### Calculated band gaps across crystals that contain oxygen

Below are calculated band gaps for 8 crystals that contain oxygen. The calculations used AM05 and ran in SIESTA. The atom positions and cell shapes come from an earlier relaxation with PBE. The mean atomic mass is bookkeeping. It follows from the formula of each crystal.

| crystal | structure | band gap (eV) | mean atomic mass (u) |
|---|---|---|---|
| Zr4H7O | P-43m | 0.000 | 32 |
| AlPbH2O2F3 | P-1 | 4.458 | 36 |
| Ca2TaBiO6 | I4/m | 2.538 | 57 |
| ZrHf2NbO8 | P-42m | 0.000 | 56 |
| NaCrO2 | C2/m | 1.352 | 27 |
| NbVO4 | Cmmm | 0.000 | 35 |
| MgHfCu2O4 | P-6m2 | 0.000 | 49 |
| ZrHfO4 | Pc | 3.753 | 56 |

Does the mean atomic mass follow the band gap here? Not in any clear way.

Whether all of these crystals can be made is a separate question. These calculations do not answer it. Some of the crystals are known only on paper.